Calculated Poisson's ratio, elastic constant C12 and elastic constant C13 for crystals that contain copper

We calculated the Poisson's ratio, elastic constant C12 and elastic constant C13 of 13 crystals that contain copper with PET-OMAD-S in UPET 0.3.1. The table gives the values. The column for mean atomic mass was filled in from the formulas, not from the calculations.

```
crystal,structure,Poisson's ratio,C12 (GPa),C13 (GPa),mean atomic mass (u)
CuIr3,P-6m2,0.29,185,184.83,160.05
CuIr,P4/mmm,0.34,228,177.71,127.88
CuPtSb2,P-3m1,0.35,77,72.94,125.54
CuAuSn2,R3,0.36,76,61.91,124.48
CuAg3Ru4,R-3m,0.36,216,118.38,98.93
AlCuTe2,I-42d,0.33,47,47.94,86.43
CuRu,P4/mmm,0.41,270,173.53,82.31
YCuAs2,P4/nmm,0.31,63,60.38,75.57
CuSe3,P4/mmm,0.34,53,0.36,75.11
CuInS2,R-3m,0.42,35,49.43,60.62
CuRhO2,R-3m,0.41,117,170.36,49.61
Li2CuAs,P6_3/mmc,0.21,47,9.17,38.09
CuScO2,P6_3/mmc,0.40,78,103.04,35.12
```

The elastic constant C12 and the elastic constant C13 mostly rose together: crystals with a higher elastic constant C12 generally showed a higher elastic constant C13. Comparing CuSe3 with CuInS2 went against the tendency: the elastic constant C12 of CuSe3 was higher (53 GPa against 35 GPa), yet its elastic constant C13 was lower (0.36 GPa against 49.43 GPa).